### Work function, surface energy and mean nearest-neighbour distance: results for films with (100) faces that contain oxygen

The table below lists work function, surface energy and mean nearest-neighbour distance for 11 films with (100) faces that contain oxygen, calculated with r2SCAN in the unnamed code.

```
crystal,crystal structure,film,work function (eV),surface energy (J/m²),mean nearest-neighbour distance (Å)
NiAsO4(100),I4_1md,9.3 Å,7.5,0.730,1.8051
MgZnO2(100),Cmmm,11.8 Å,6.0,3.191,1.9118
RuWO4(100),Cmmm,6.8 Å,5.8,1.416,1.8880
VO2(100),Pnma,4.6 Å,5.8,0.586,1.7831
CaRuO3(100),Pnma,11.1 Å,4.5,1.431,2.0160
Mg4NiO5(100),C2/m,4.3 Å,4.3,3.444,1.9025
Ba2Cu3O5(100),Cmmm,7.9 Å,4.0,0.716,2.0053
Sr2Cu3O5(100),Cmmm,5.8 Å,3.9,1.033,1.9994
Ba2IrO4(100),I4/mmm,6.0 Å,3.2,1.065,2.2247
BaSrCa2Sb2O(100),I4mm,7.2 Å,3.2,0.989,2.7679
Ca4P2O(100),I4/mmm,6.8 Å,3.1,1.118,2.5077
```

Values of work function range from 3.1 eV for Ca4P2O(100) to 7.5 eV for NiAsO4(100). The table shows a tendency for work function to be smaller where mean nearest-neighbour distance is larger. An exception: CaRuO3(100) has a mean nearest-neighbour distance of 2.0160 Å against 1.9994 Å for Sr2Cu3O5(100), so the larger value, but a work function of 4.5 eV against 3.9 eV, which is larger. Of the crystals, 3 contain barium. Their work function averages 3.5 eV, against 5.1 eV for the remainder.